Calculated effective hole mass and effective electron mass for crystals that contain selenium

Here we look at 7 crystals that contain selenium. Their effective hole mass and effective electron mass were calculated with TASK in GPAW and are given in the table. The calculations start from structures that had already been relaxed with HSE06.

```
crystal            hole mass (mₑ)  electron mass (mₑ)
Cu2GePbSe2S2 (C2)           0.788                 1.5
SnSe2 (I-42d)               0.726                 0.5
ZnSnPbSe3 (P3m1)            0.646                 0.7
AlGaCu2Se4 (I-4)            0.538                 0.2
LiAsSe2 (R3m)               0.487                 0.2
CdCu2GeSe2S2 (C2)           0.419                 0.2
GaCuSe2 (I-42d)             0.356                 0.1
```

The effective electron mass and the effective hole mass mostly rise together here. Not every pair fits. ZnSnPbSe3 has an effective electron mass of 0.7 mₑ and SnSe2 one of 0.5 mₑ, so the effective electron mass of ZnSnPbSe3 is larger, but the effective hole mass of ZnSnPbSe3 is smaller: 0.646 mₑ, compared with 0.726 mₑ for SnSe2. The largest effective electron mass belongs to Cu2GePbSe2S2 (1.5 mₑ). The smallest effective electron mass belongs to GaCuSe2 (0.1 mₑ).